The table below lists the effective hole mass and effective electron mass of 12 crystals of three elements, calculated with LDA in VASP. The geometries used were taken from prior relaxations with PBEsol.

| crystal | structure | hole mass (mₑ) | electron mass (mₑ) |
|---|---|---|---|
| LiNbCl6 | R-3 | 1.07 | 1.39 |
| Y4S3O3 | Pnc2 | 1.33 | 0.91 |
| ScAlO3 | Cm | 3.21 | 0.78 |
| Y4SO5 | P2_12_12 | 1.05 | 0.74 |
| ScBN2 | P-4m2 | 1.29 | 0.66 |
| ScAlO3 | cubic perovskite | 0.62 | 0.59 |
| ScInN2 | P3m1 | 0.41 | 0.53 |
| ScInN2 | P2/m | 0.60 | 0.49 |
| SiGeO4 | Pmn2_1 | 1.27 | 0.39 |
| Mg2AsI | P3m1 | 0.29 | 0.13 |
| Zn3HgS4 | Cm | 0.33 | 0.12 |
| Al2In3As5 | Imm2 | 0.07 | 0.03 |

As a rule, where the effective electron mass was larger, the effective hole mass was larger too. Against the tendency, ScAlO3 (cubic perovskite) shows a larger effective electron mass than SiGeO4 (0.59 mₑ vs. 0.39 mₑ), while its effective hole mass is smaller (0.62 mₑ vs. 1.27 mₑ). The largest effective electron mass in the table belonged to LiNbCl6, at 1.39 mₑ, and the smallest to Al2In3As5, at 0.03 mₑ.